### Computed gap between filled and empty levels, maximum atomic spin moment and distance to the site's neighbours of point defects in crystals that contain oxygen

The table lists the gap between filled and empty levels, maximum atomic spin moment and distance to the site's neighbours of 6 point defects in crystals that contain oxygen, which we calculate with r2SCAN in the unnamed code.

```
crystal,crystal structure,defect,gap between filled and empty levels (eV),max. spin moment of an atom (μB),mean distance to neighbours (Å)
Zr2HfTiO8,I-42m,"V-doped, cell of 60 atoms",1.35,0.93,2.1060
BeO,P4_2/mnm,"As-doped, cell of 32 atoms",1.01,0.26,2.0508
MgTi2O5,Cmcm,"Cu-doped, cell of 48 atoms",1.26,0.70,2.1097
WO3,P6/mmm,16.7% Pt,0.00,0.53,1.9154
ZnGeO3,Pnma,"In-doped, cell of 40 atoms",0.00,0.09,2.1055
K2Al2Sb2O7,P-3m1,"Sn-doped, cell of 26 atoms",1.07,0.11,1.9560
```

Sorting by gap between filled and empty levels, we find that the maximum atomic spin moment mostly rises along with it. Sn-doped K2Al2Sb2O7 departs from this tendency. Its gap between filled and empty levels is larger than that of WO3 with 16.7% Pt (1.07 eV against 0.00 eV), but its maximum atomic spin moment is smaller (0.11 μB against 0.53 μB).